Calculations with RPBE in SIESTA gave the gap between filled and empty levels and maximum atomic spin moment of the 7 point defects in crystals that contain sodium listed here. Before these calculations, the structures had been relaxed with PBE.

```json
[
  {"crystal": "Na6CuAuO4", "crystal structure": "Cmmm", "defect": "Na vacancy (site 2 of 4), cell of 47 atoms", "gap between filled and empty levels (eV)": 0.00, "max. spin moment of an atom (μB)": 0.12},
  {"crystal": "NaLiNb2O6", "crystal structure": "R3", "defect": "Li vacancy, cell of 39 atoms", "gap between filled and empty levels (eV)": 0.00, "max. spin moment of an atom (μB)": 0.08},
  {"crystal": "NaO", "crystal structure": "P-62m", "defect": "Na vacancy (site 2 of 2), cell of 35 atoms", "gap between filled and empty levels (eV)": 0.00, "max. spin moment of an atom (μB)": 0.13},
  {"crystal": "NaMnO2", "crystal structure": "P2/c", "defect": "Zn-doped, cell of 32 atoms", "gap between filled and empty levels (eV)": 0.21, "max. spin moment of an atom (μB)": 3.56},
  {"crystal": "NaSbO3", "crystal structure": "Fd-3m", "defect": "Sb vacancy, cell of 39 atoms", "gap between filled and empty levels (eV)": 0.24, "max. spin moment of an atom (μB)": 0.72},
  {"crystal": "NaSb3F10", "crystal structure": "P6_3", "defect": "Pb-doped, cell of 28 atoms", "gap between filled and empty levels (eV)": 0.55, "max. spin moment of an atom (μB)": 0.41},
  {"crystal": "NaLiC2", "crystal structure": "C2", "defect": "C vacancy (site 3 of 3), cell of 23 atoms", "gap between filled and empty levels (eV)": 0.75, "max. spin moment of an atom (μB)": 1.55}
]
```

Crystals with a larger gap between filled and empty levels mostly had a larger maximum atomic spin moment as well. Pb-doped NaSb3F10 was an exception when compared with Zn-doped NaMnO2. Its gap between filled and empty levels was larger, 0.55 eV against 0.21 eV, and yet its maximum atomic spin moment was smaller, 0.41 μB against 3.56 μB.